Crystals of the CsCl type that contain ruthenium: density, formation energy and lattice parameter a

Listed below are the density, formation energy and lattice parameter a of 6 crystals of the CsCl type that contain ruthenium. All values were obtained from calculations with rSCAN in VASP.

| crystal | density (g/cm³) | formation energy (eV/atom) | a (Å) |
|---|---|---|---|
| RuSi | 8.608 | -0.61 | 2.921 |
| AlRu | 8.028 | -0.71 | 2.981 |
| NbRu | 10.235 | -0.16 | 3.157 |
| TaRu | 14.897 | -0.30 | 3.156 |
| VRu | 9.472 | -0.28 | 2.987 |
| TiRu | 8.579 | -0.83 | 3.066 |

As a rule, the crystals with the higher formation energy are also those with the higher density. This does not hold for AlRu and TiRu. The formation energy of AlRu is higher (-0.71 eV/atom against -0.83 eV/atom), but its density is lower (8.028 g/cm³ against 8.579 g/cm³). Of the crystals listed, NbRu has the highest formation energy, at -0.16 eV/atom, and TiRu the lowest, at -0.83 eV/atom. Along VRu -0.28 eV/atom, NbRu -0.16 eV/atom, TaRu -0.30 eV/atom, where only one element moves down its group, the formation energy does not follow a single direction.